**Table of volume per atom and band gap for crystals of two elements**

We now look at 9 crystals of two elements. Their volume per atom and band gap, as given below, come from PBEsol+D3 calculations carried out in GPAW.

| crystal | volume per atom (Å³) | band gap (eV) |
|---|---|---|
| KF (rock salt) | 18.27 | 6.3 |
| CaCl2 (Pnnm) | 26.28 | 5.4 |
| BeBr2 (Ibam) | 25.10 | 5.1 |
| AlN (wurtzite) | 10.42 | 4.2 |
| AlN (zinc blende) | 10.45 | 3.2 |
| ZnSe (wurtzite) | 21.70 | 1.4 |
| InN (rock salt) | 12.31 | 0.1 |
| InTe (C2/m) | 29.34 | 0.0 |
| CaAl2 (cubic Laves) | 20.51 | 0.0 |

In this table, the band gap and the volume per atom show no clear relation to each other. The mean volume per atom is 11.06 Å³ among the 3 crystals that contain nitrogen and 23.53 Å³ among the rest. For the volume per atom, the two extremes are InTe, at 29.34 Å³, and AlN (wurtzite), at 10.42 Å³.